We calculated the band gaps of 10 crystals that contain scandium. The method was PBEsol, and the program was ABINIT. The results fill the table below. The atom positions and cell shapes come from an earlier relaxation with LDA. The mean atomic mass is bookkeeping. It follows from the formula of each crystal. With PBEsol, calculated band gaps usually come out below the measured ones.

```
crystal      structure  band gap (eV)  mean atomic mass (u)
ScHgPd2        Heusler           0.00                 114.6
ScHfN2          P4/mmm           0.00                  62.9
Ba2ScGaO4F2     I4/mmm           3.47                  49.1
ScTaO4           P-4m2           2.62                  48.3
ScInO3             R3c           3.00                  41.6
YSc2InO6            R3           3.78                  39.0
Sc4InN5           R-3m           0.38                  36.5
Sc2CS              R3m           0.69                  33.5
Sc8AlInN10        P2/m           0.30                  32.1
ScN          rock salt           0.00                  29.5
```

The 4 crystals that contain oxygen have a mean band gap of 3.22 eV. The others average 0.23 eV. The mean atomic mass and the band gap vary here without a clear connection.